Here we collect the minimum direct gaps of 19 crystals that contain oxygen. The values come from calculations with RPBE, run in SIESTA 5.4.2. The geometries come from an earlier relaxation with PBE. The mean atomic mass is set by the formula of each crystal. The calculations do not affect it.

| crystal | mean atomic mass (u) | minimum direct gap (eV) |
|---|---|---|
| SnO2 (rutile) | 50.2 | 0.53 |
| SnO2 (I4_1/amd) | 50.2 | 1.51 |
| HfTi2Sn3O9 (P4mm) | 51.6 | 2.00 |
| HfTiPb2O6 (Pmm2) | 73.7 | 2.40 |
| Ba2SrTi3O9 (P4mm) | 43.3 | 2.42 |
| HfTiPb2O6 (P4mm) | 73.7 | 2.92 |
| BaZrAl2O6 (R32) | 37.9 | 3.11 |
| Ba2ZrHfO6 (Fm-3m) | 64.0 | 3.30 |
| LiNbO3 (R3c) | 29.6 | 3.51 |
| Ba2ZrSnO6 (Fm-3m) | 58.1 | 3.67 |
| ZrHf2O6 (P-3m1) | 60.5 | 3.75 |
| Y2TaNbO8 (P2) | 48.3 | 3.77 |
| LiNbO3 (R-3) | 29.6 | 3.93 |
| BaHfAl2O6 (Imm2) | 46.6 | 3.94 |
| HfGeO4 (I4_1/a) | 52.5 | 4.20 |
| LaYO3 (P2_1/m) | 55.2 | 4.21 |
| HfO2 (P4_2/nmc) | 70.2 | 4.75 |
| ZnP2O6 (C2/c) | 24.8 | 4.97 |
| BaSr2P2O8 (R-3m) | 38.7 | 5.64 |

The smallest minimum direct gap belongs to SnO2 (rutile) (0.53 eV). The largest belongs to BaSr2P2O8 (5.64 eV). The mean atomic mass and the minimum direct gap show no clear relation in this table.